The table holds the outward shift of the neighbours and maximum shift of a host atom of 13 arsenic vacancies. All values are my own calculations with PBEsol, run in VASP 6.6.1.

```
crystal      crystal structure                                                                   defect  mean outward shift of neighbours (Å)  max. shift of a host atom (Å)
Al2GaIn2As5                R3m                     As vacancy (next to 3 Ga and 1 In), cell of 29 atoms                                 -0.24                           1.07
In3SbAs2                  P3m1                               As vacancy (site 1 of 4), cell of 35 atoms                                 -0.36                           0.55
BaAgAs                P6_3/mmc                                             As vacancy, cell of 23 atoms                                  0.03                           0.03
Al3InAsN3                 P3m1     As vacancy, +3% biaxial strain in the (0001) plane, cell of 31 atoms                                 -0.07                           0.48
In3AsP2                   P3m1                                             As vacancy, cell of 23 atoms                                 -0.19                           0.34
ZrHfAs4                 Pmn2_1               As vacancy (next to 2 As, 2 Hf and 3 Zr), cell of 23 atoms                                  0.01                           0.11
Al4GaInAs6                C222               As vacancy (next to 2 Al, 1 Ga and 1 In), cell of 23 atoms                                 -0.18                           0.96
Mg2AsH                  P4/mmm                                             As vacancy, cell of 31 atoms                                  0.02                           0.10
Al2AsP                      Cm  As vacancy, −3.6% biaxial strain in the (11-20) plane, cell of 35 atoms                                 -0.36                           0.55
AlAs                     I-4m2      As vacancy, −1% biaxial strain in the (001) plane, cell of 31 atoms                                 -0.31                           0.41
AlInAsP                   P3m1                     As vacancy (next to 3 Al and 1 In), cell of 35 atoms                                 -0.29                           0.81
Al4SbAs3                  P3m1                               As vacancy (site 3 of 3), cell of 31 atoms                                 -0.37                           1.10
NaZnAs                  P4/nmm                                             As vacancy, cell of 23 atoms                                 -0.15                           0.15
```

- Where the maximum shift of a host atom is larger, the outward shift of the neighbours tends to be smaller, with some exceptions.
- Compare the As vacancy in Al4GaInAs6 with the As vacancy in AlAs: the first has the larger maximum shift of a host atom (0.96 Å against 0.41 Å) and still the larger outward shift of the neighbours (-0.18 Å against -0.31 Å).
- The As vacancy in Al4SbAs3 has the largest maximum shift of a host atom in the table, 1.10 Å, and the As vacancy in BaAgAs the smallest, 0.03 Å.